The values of distance to the site's neighbours, substitution energy, change in volume per atom and maximum gap near the Fermi level shown here for 6 bismuth-doped crystals were obtained from calculations with PBE, run in CP2K.

```
crystal   crystal structure                                                             defect  mean distance to neighbours (Å)  substitution energy (eV)  change in volume (%)  max. gap near the Fermi level (eV)
Pb5Se3S2               C2/m                                         Bi-doped, cell of 30 atoms                           2.9667                     1.041                  0.00                               0.338
TeSe5                    P1                                         Bi-doped, cell of 30 atoms                           2.7722                     0.135                 -1.19                               0.441
Al4SbAs3               Pmm2                                         Bi-doped, cell of 32 atoms                           2.7022                     0.602                  0.55                               0.826
MgZnO2               P4/mmm  Bi-doped, +3% biaxial strain in the (001) plane, cell of 32 atoms                           2.3550                     4.308                  4.60                               1.072
SrTiO3     cubic perovskite                                         Bi-doped, cell of 40 atoms                           2.7575                     5.637                  0.09                               1.976
LuSc2F9                Cmmm                                         Bi-doped, cell of 24 atoms                           2.2679                     7.124                  6.67                               5.654
```

In change in volume per atom, the table spans from Bi-doped TeSe5, at -1.19 %, up to Bi-doped LuSc2F9, at 6.67 %. As a rule, though not without exceptions, the change in volume per atom is smaller for crystals whose distance to the site's neighbours is larger. The tendency does not hold for Bi-doped Pb5Se3S2 and Bi-doped TeSe5. Although the distance to the site's neighbours of Bi-doped Pb5Se3S2 is larger (2.9667 Å compared with 2.7722 Å), its change in volume per atom of 0.00 % is larger than the -1.19 % of Bi-doped TeSe5. Only neutral defects are considered, and their energies are defined for exchange of atoms with the pure elements.